Results for films with (100) faces: maximum atomic spin moment and work function

This memo covers 12 films with (100) faces. For each one the table gives maximum atomic spin moment and work function, as calculated with PBEsol in VASP.

```
crystal       crystal structure                    film  max. spin moment of an atom (μB)  work function (eV)
K2Ni2Au(100)                  –  7 Å, Ni at the surface                               0.7                 2.8
TaVO4(100)                I-4m2                   5.8 Å                               1.5                 3.9
Mn2Sb(100)               P4/nmm                   9.7 Å                               3.6                 4.2
CoNiCu(100)                I4mm                   6.2 Å                               1.8                 4.6
FeCoPt(100)                Imm2                   6.6 Å                               3.0                 4.6
Fe2CoNi(100)               Pmma                   7.0 Å                               2.9                 4.7
CrNi3(100)               I4/mmm                   6.9 Å                               2.8                 4.8
CoNi4(100)                 C2/m                   3.5 Å                               1.9                 5.0
Ni3Pd2(100)                C2/m                   3.7 Å                               0.9                 5.0
Ni3Pd(100)                 Pmmn                   4.1 Å                               0.7                 5.2
NbFeO4(100)                Cmmm                   6.5 Å                               3.5                 5.9
Li2CrF6(100)           P4_2/mnm                   6.9 Å                               2.0                 7.8
```

The work function is largest for Li2CrF6(100), at 7.8 eV, and smallest for K2Ni2Au(100), at 2.8 eV. Knowing the work function of a crystal here tells you little about its maximum atomic spin moment.